Each row of the table is one of 14 crystals of four elements. The columns hold maximum atomic spin moment and density of states near the Fermi level, and these were computed in SIESTA with LDA. These results rest on structures relaxed with PBE+D3(BJ), which is another method than the one used here.

| crystal | max. spin moment of an atom (μB) | DOS within 0.2 eV of the Fermi level (states/eV per atom) |
|---|---|---|
| Co3Ni2Si3Ge2 (Cmmm) | 0.2 | 0.7 |
| ScCuAsCl (R3m) | 0.0 | 0.9 |
| Hf2VSe2S4 (Cm) | 1.1 | 0.5 |
| Mg2CuHgO4 (R3m) | 0.5 | 0.2 |
| Ti2VSe4S2 (P3m1) | 0.8 | 0.4 |
| PtReSeS3 (P3m1) | 0.0 | 0.9 |
| TiReSeS3 (P3m1) | 0.0 | 0.6 |
| VSnSe2S2 (P-6m2) | 0.7 | 0.4 |
| NaTiWO4 (P3m1) | 0.6 | 0.5 |
| ZrVSe3S (P3m1) | 1.1 | 0.4 |
| VSnSe3S (P3m1) | 1.2 | 0.4 |
| TaReSeS3 (P3m1) | 0.0 | 0.7 |
| TiReSe3S (P3m1) | 0.0 | 0.7 |
| VReSe2S2 (P-6m2) | 0.3 | 0.9 |

For the maximum atomic spin moment, a mean of 0.9 μB holds for the 6 crystals that contain vanadium, and a mean of 0.2 μB for the others. Most crystals with a larger maximum atomic spin moment have a lower density of states near the Fermi level. This is a tendency, not a strict rule. The tendency does not hold everywhere. Take Hf2VSe2S4 and Mg2CuHgO4. The maximum atomic spin moment of Hf2VSe2S4 is 1.1 μB and that of Mg2CuHgO4 is 0.5 μB, so Hf2VSe2S4 has the larger maximum atomic spin moment. Even so, the density of states near the Fermi level of Hf2VSe2S4 is higher than that of Mg2CuHgO4, 0.5 states/eV per atom compared with 0.2 states/eV per atom.